### Results for crystals of space group I4/mcm (mean nearest-neighbour distances)

What follows are calculated mean nearest-neighbour distances for 10 crystals of space group I4/mcm. I did the calculations in GPAW 26.7.0 at the PBE level. The mean atomic mass I list is simply worked out from the formula of each crystal.

<table>
<tr><th>crystal</th><th>mean nearest-neighbour distance (Å)</th><th>mean atomic mass (u)</th></tr>
<tr><td>Ti5Si3</td><td>2.5558</td><td>40.4</td></tr>
<tr><td>SrPdF4</td><td>2.1012</td><td>45.0</td></tr>
<tr><td>NaAuF4</td><td>2.0695</td><td>49.3</td></tr>
<tr><td>LuAlO3</td><td>1.9692</td><td>50.0</td></tr>
<tr><td>KAuF4</td><td>2.1111</td><td>52.0</td></tr>
<tr><td>PbS2</td><td>2.4344</td><td>90.4</td></tr>
<tr><td>In2Ni</td><td>2.7465</td><td>96.1</td></tr>
<tr><td>KInTe2</td><td>3.0674</td><td>102.3</td></tr>
<tr><td>Ta2Ni</td><td>2.5728</td><td>140.2</td></tr>
<tr><td>CsPbI3</td><td>3.3836</td><td>144.2</td></tr>
</table>

As far as I can see, mean atomic mass and mean nearest-neighbour distance tend to rise together here. Compare LuAlO3 with Ti5Si3. The mean atomic mass of LuAlO3 is 50.0 u, that of Ti5Si3 40.4 u, but the mean nearest-neighbour distance of LuAlO3, 1.9692 Å, is smaller than that of Ti5Si3, 2.5558 Å. The mean nearest-neighbour distance ranges from 1.9692 Å for LuAlO3 up to 3.3836 Å for CsPbI3.